Minimum optical phonon frequency, volume per atom and formation energy of crystals of space group I-4 that contain phosphorus

For 11 crystals of space group I-4 that contain phosphorus, I computed the minimum optical phonon frequency, volume per atom and formation energy with UPET at the PET-OMat-S level, and the results are collected in the following table.

| crystal | min. optical phonon at Γ (cm⁻¹) | volume per atom (Å³) | formation energy (eV/atom) |
|---|---|---|---|
| BeCdSi2P4 | 103 | 19.174 | -0.263 |
| ZnSi2GeP4 | 81 | 20.201 | -0.072 |
| AlGa4P5 | 112 | 20.873 | -0.462 |
| Zn2SiSnP4 | 95 | 21.203 | -0.264 |
| LiZnPS4 | 82 | 21.985 | -0.681 |
| Ga5As4P | 86 | 23.191 | -0.346 |
| LiGe2BiP4 | 56 | 23.297 | -0.043 |
| Cd2SiSnP4 | 61 | 23.865 | -0.163 |
| InGe2BiP4 | 58 | 24.663 | 0.143 |
| KGe2BiP4 | -40 | 25.076 | 0.064 |
| MgCdSn2P4 | 71 | 25.857 | -0.222 |

The table shows a general trend of smaller volumes per atom in crystals with higher minimum optical phonon frequencies. Compared with LiGe2BiP4, MgCdSn2P4 has a higher minimum optical phonon frequency, 71 cm⁻¹ against 56 cm⁻¹. Its volume per atom, however, is larger: 25.857 Å³ for MgCdSn2P4 and 23.297 Å³ for LiGe2BiP4. MgCdSn2P4 has the largest volume per atom in the table, at 25.857 Å³, while BeCdSi2P4 has the smallest, at 19.174 Å³. Averaged over the 4 crystals that contain silicon, the volume per atom is 21.111 Å³. For the rest of the table, the mean is 23.563 Å³. Negative entries in this table of phonon frequencies denote imaginary frequencies, and they show that the structure is not stable as given.